For 8 elemental crystals, the density and volume per atom were computed with r2SCAN+rVV10 using VASP, and the results are collected in the following table.

```
crystal       density (g/cm³)  volume per atom (Å³)
B (R-3m)                 2.49                   7.2
Ni (fcc)                 9.33                  10.4
Cu (I4/mmm)              9.26                  11.4
Si (hcp)                 3.42                  13.6
Rh (hcp)                12.47                  13.7
Re (hcp)                21.11                  14.7
Mo (hcp)                10.00                  15.9
N (P4_2/mnm)             1.21                  19.3
```

No tendency linking the density to the volume per atom could be identified from these data. Density equals mean atomic mass over volume per atom. When the mass is expressed in u and the volume in Å³, a factor of 1.6605 converts the result to g/cm³. Of the crystals listed, N has the largest volume per atom, 19.3 Å³, and B has the smallest volume per atom, 7.2 Å³.